For 6 crystals of space group C222_1 that contain oxygen, the lattice parameter b, lattice parameter c and shear modulus were calculated with MACE-MPA-0+D3(BJ), using MACE 0.3.16. The results are given in the following table.

```
crystal	b (Å)	c (Å)	shear modulus (GPa)
SnSiO4	7.0963	7.42	14
Na2ZnSnO4	8.0455	7.51	14
Na2ZnPbO4	8.3464	7.48	17
Na2ZnSiO4	7.6182	7.15	20
Li2CdGeO4	8.1224	6.51	30
Li2CdSiO4	8.0161	6.37	33
```

A mean shear modulus of 17 GPa was found for the 3 crystals that contain sodium, and one of 26 GPa for the rest. The lattice parameter c and the shear modulus tended to move in opposite directions: where the lattice parameter c was larger, the shear modulus was usually lower. This did not hold for Na2ZnPbO4 and SnSiO4. The lattice parameter c of Na2ZnPbO4, 7.48 Å, exceeded that of SnSiO4, 7.42 Å, but the shear modulus of Na2ZnPbO4 was higher, at 17 GPa against 14 GPa.